# Crystals that contain antimony, with computed band gap and effective electron mass

Calculations with LAK in VASP 6.6.1 were carried out for 6 crystals that contain antimony, and the resulting band gap and effective electron mass are tabulated below. All structures used here had been relaxed beforehand, with r2SCAN. No calculation is needed for the mean atomic mass, which is determined by the formula of each crystal.

| crystal | structure | band gap (eV) | electron mass (mₑ) | mean atomic mass (u) |
|---|---|---|---|---|
| Nb2VSbO10 | Pm | 0.94 | 1.317 | 37.0 |
| Al4Sb3As | Amm2 | 1.10 | 0.179 | 68.5 |
| Li2AgSbBr6 | Fm-3m | 1.23 | 0.289 | 72.3 |
| Zr3TiCo4Sb4 | P-43m | 1.23 | 1.779 | 87.0 |
| BaSrSb2O6 | Cm | 1.37 | 0.317 | 56.4 |
| K2NbSbO6 | Pmm2 | 1.57 | 0.271 | 38.9 |

Of the crystals listed, K2NbSbO6 has the largest band gap (1.57 eV), while Nb2VSbO10 has the smallest band gap (0.94 eV). No clear relation between the band gap and the effective electron mass can be seen in this table.